# Calculated longitudinal speed of sound, density, Debye temperature and bulk modulus of crystals that contain tellurium

The following table gives calculated values for the longitudinal speed of sound, density, Debye temperature and bulk modulus of 6 crystals that contain tellurium. The calculations were carried out in UPET with PET-OMAD-S.

| crystal | longitudinal speed of sound (km/s) | density (g/cm³) | elastic Debye temperature (K) | bulk modulus (GPa) |
|---|---|---|---|---|
| MgZn2Te3 (I-4m2) | 3.7 | 5.01 | 203.8 | 43.4 |
| AgTe2Se (I4/mmm) | 3.5 | 7.34 | 195.8 | 62.4 |
| Zn3Cd5Te8 (Cm) | 3.4 | 5.81 | 179.6 | 42.9 |
| In2CuAgTe4 (I-4) | 3.3 | 6.02 | 171.8 | 45.6 |
| GaInAg2Te4 (I-4) | 3.3 | 5.99 | 175.5 | 43.5 |
| Cs4SnTe4 (P-43m) | 1.9 | 4.37 | 94.5 | 9.4 |

Among these crystals, the density is highest for AgTe2Se and lowest for Cs4SnTe4, with values of 7.34 g/cm³ and 4.37 g/cm³ respectively. Broadly speaking, the bulk modulus increases with the density in this set, so that a higher density generally means a higher bulk modulus. Not every crystal fits this picture. For Zn3Cd5Te8 the density is 5.81 g/cm³, which is higher than the 5.01 g/cm³ of MgZn2Te3, but for MgZn2Te3 the bulk modulus is 43.4 GPa, and that of Zn3Cd5Te8, 42.9 GPa, is lower. Of the crystals in the table, 3 contain silver. Their mean density is 6.45 g/cm³, whereas the remaining crystals have a mean of 5.06 g/cm³.